This file holds band gaps for 13 crystals of space group P-4m2. The values come from PBEsol+D3(BJ) calculations run in GPAW 26.7.0. The structures used here come from an earlier relaxation with PBEsol. The mean atomic mass is given by the formula of each crystal. It is not a result of the calculations.

```
crystal     band gap (eV)  mean atomic mass (u)
Hg4Te3Se             0.00                158.02
BaSrBi3Sb3           0.00                152.15
Bi2I2NCl             0.00                120.20
Cd4Te3Se             0.51                113.93
In4Sb3As             0.00                112.44
In4Sb3P              0.00                106.94
Zn4Te3Se             1.07                 90.41
Mg4Te3Se             2.12                 69.87
GaInP2               0.97                 61.62
Ga2AsP               1.10                 61.34
ZnBeSe2              2.38                 58.08
B2SbP                0.49                 43.59
GaAlP2               1.51                 39.66
```

The table shows a trend. Where the band gap is larger, the mean atomic mass is mostly lower. The trend does not hold for Mg4Te3Se and B2SbP. Band gap: 2.12 eV for Mg4Te3Se, 0.49 eV for B2SbP. Mean atomic mass: 69.87 u for Mg4Te3Se, 43.59 u for B2SbP. So Mg4Te3Se has the larger band gap, but its mean atomic mass is higher. Of the crystals listed, 4 contain antimony. On average their band gap is 0.12 eV. The other crystals average 1.07 eV. Going down the group for one element, the band gap falls without a break: Zn4Te3Se 1.07 eV, Cd4Te3Se 0.51 eV, Hg4Te3Se 0.00 eV.